For 6 crystals that contain lithium we list here the elastic constant C11 and volume per atom, which were obtained from calculations with vdW-DF, carried out in SIESTA.

```
crystal    structure  C11 (GPa)  volume per atom (Å³)
LiTaO3           R3c        215                11.120
Li2TaNbO6        R-3        254                11.156
LiAg       CsCl type         57                16.665
LiIn2Ir      Heusler        105                18.394
LiMg       CsCl type         35                20.601
LiLaAg         P-6m2         56                26.063
```

The elastic constant C11 broadly moves against the volume per atom, so that crystals whose volume per atom is larger tend to have an elastic constant C11 that is lower. Compare Li2TaNbO6 and LiTaO3. Although the volume per atom of Li2TaNbO6 is larger (11.156 Å³ against 11.120 Å³), its elastic constant C11 (254 GPa) is higher than the 215 GPa of LiTaO3.